We calculate the electron affinity, minimum direct gap, mean nearest-neighbour distance and ionisation energy of 11 films that contain oxygen with PBE in the unnamed plane-wave code and collect the values in the table below.

| crystal | crystal structure | film | electron affinity (eV) | minimum direct gap (eV) | mean nearest-neighbour distance (Å) | ionisation energy (eV) |
|---|---|---|---|---|---|---|
| LuVO4(110) | I4_1/amd | 7.5 Å | 4.92 | 2.607 | 1.807 | 7.5 |
| SrCaTi2O6(100) | – | 8 Å, O at the surface | 3.64 | 2.431 | 1.997 | 6.1 |
| Li2PdO2(010) | Immm | 5.7 Å | 3.13 | 1.392 | 1.941 | 4.2 |
| ZnSiO3(100) | C2/m | 10.0 Å | 4.93 | 1.593 | 1.794 | 6.5 |
| ZrTi3O8(010) | Cmmm | 10.0 Å | 5.53 | 1.546 | 1.924 | 7.1 |
| ZrGeO4(010) | Cmmm | 16.9 Å | 6.15 | 0.993 | 1.955 | 7.1 |
| MgZnO2(11-20) | P3m1 | 9.9 Å | 3.67 | 2.058 | 1.946 | 5.7 |
| HfTiO4(100) | C2/m | 12.2 Å | 3.47 | 2.311 | 1.913 | 5.7 |
| MgTiO3(11-20) | R-3 | 10.2 Å | 3.93 | 2.899 | 1.894 | 6.8 |
| MgO(110) | rock salt | 9.0 Å | 2.64 | 2.033 | 2.047 | 4.7 |
| Ca2PbO4(010) | Pbam | 9.9 Å | 3.62 | 1.785 | 2.224 | 5.2 |

Of all entries, LuVO4(110) reaches the highest ionisation energy (7.5 eV), while Li2PdO2(010) stays at the lowest (4.2 eV). In most pairs of crystals, the one with the larger electron affinity also has the higher ionisation energy. Compare ZrTi3O8(010) with LuVO4(110): ZrTi3O8(010) has the larger electron affinity (5.53 eV versus 4.92 eV) but the lower ionisation energy (7.1 eV versus 7.5 eV).